### Calculated density and band gap, crystals that contain gallium

Calculated values of density and band gap for 9 crystals that contain gallium are given below. All runs used PBE in VASP 6.6.1.

| crystal | structure | density (g/cm³) | band gap (eV) |
|---|---|---|---|
| GaBiSe3 | P-6m2 | 5.6 | 0.0 |
| Ta3Ga | P6_3/mmc | 14.5 | 0.0 |
| GaAsSe3 | R3m | 5.5 | 0.8 |
| AlGa3O6 | P1 | 4.7 | 2.4 |
| GaSb4 | P4/mmm | 6.2 | 0.0 |
| PrGaSe2 | P6_3/mmc | 5.4 | 0.1 |
| Ga3BAs4 | I-42m | 5.2 | 0.7 |
| AlGa3P4 | I-42m | 3.6 | 1.6 |
| Ga4As3N | I4/mmm | 6.1 | 0.0 |

A larger band gap tended to go with a lower density in this table. Against this tendency, the density of GaAsSe3 (5.5 g/cm³) was higher than that of PrGaSe2 (5.4 g/cm³), even though GaAsSe3 had the larger band gap (0.8 eV against 0.1 eV).